For 14 films that contain manganese, the mean nearest-neighbour distance and surface energy given here were computed at the SevenNet-l3i5 level using SevenNet.

```
crystal            crystal structure    film  mean nearest-neighbour distance (Å)  surface energy (J/m²)
VMnN2(11-20)                    R-3m   4.3 Å                                 1.92                  1.625
Li2MnO2(0001)                  P-3m1  15.7 Å                                 2.04                  0.484
MnZnTeO(11-20)                  P3m1   5.9 Å                                 2.12                  0.118
MnP(001)                        Pnma   8.8 Å                                 2.25                  1.751
MnFeSeS(11-20)                   R3m   5.2 Å                                 2.25                  0.299
V2Mn(0001)                 CdI2 type   5.2 Å                                 2.34                  3.099
MnCo2Si(110)                 Heusler   7.9 Å                                 2.38                  1.813
MnCo(11-20)                  WC type   6.1 Å                                 2.41                  2.891
MnFe3(010)                      Cmmm   7.9 Å                                 2.42                  1.825
Mn3Ir(10-10)                P6_3/mmc   8.9 Å                                 2.43                  2.400
CaMn5S6(100)                    C2/m  11.1 Å                                 2.47                  0.487
Mn2CoIrGe2(11-20)              P-6m2   6.2 Å                                 2.48                  1.453
MnNiSb(110)             half-Heusler   6.2 Å                                 2.54                  1.256
LaMnSi2(001)                    Cmcm   8.1 Å                                 2.54                  1.234
```

Comparing the surface energy with the mean nearest-neighbour distance across the table reveals no consistent pattern. Although their surface energies are almost equal, at 0.484 J/m² and 0.487 J/m², Li2MnO2(0001) and CaMn5S6(100) differ markedly in mean nearest-neighbour distance: 2.04 Å against 2.47 Å.